# Results for films with (110) faces: mean nearest-neighbour distance and surface energy

For 8 films with (110) faces, the mean nearest-neighbour distance and surface energy were calculated with EAM in LAMMPS 22 Jul 2025. The results follow.

| crystal | crystal structure | film | mean nearest-neighbour distance (Å) | surface energy (J/m²) |
|---|---|---|---|---|
| PdPt(110) | I4_1/amd | 7.0 Å | 2.6510 | 2.198 |
| FeCo2Pt(110) | Pmmm | 8.4 Å | 2.4954 | 2.248 |
| FeNi(110) | P4/mmm | 6.9 Å | 2.4903 | 1.673 |
| AuPt(110) | P4/mmm | 8.0 Å | 2.7133 | 1.463 |
| Ru(110) | fcc | 4.0 Å | 2.6060 | 2.900 |
| CoNi2Pt3(110) | P4/mmm | 7.5 Å | 2.5664 | 2.505 |
| TiAg2Au(110) | P4/mmm | 4.8 Å | 2.7880 | 0.904 |
| AuPd(110) | P4/mmm | 6.0 Å | 2.7439 | 1.307 |

The mean nearest-neighbour distance and the surface energy broadly move in opposite directions across the table. The trend does not hold for Ru(110) against FeNi(110). Although Ru(110) has a larger mean nearest-neighbour distance, 2.6060 Å compared with 2.4903 Å, its surface energy of 2.900 J/m² is higher than the 1.673 J/m² of FeNi(110). TiAg2Au(110) shows the largest mean nearest-neighbour distance of the set, 2.7880 Å, and FeNi(110) the smallest, 2.4903 Å.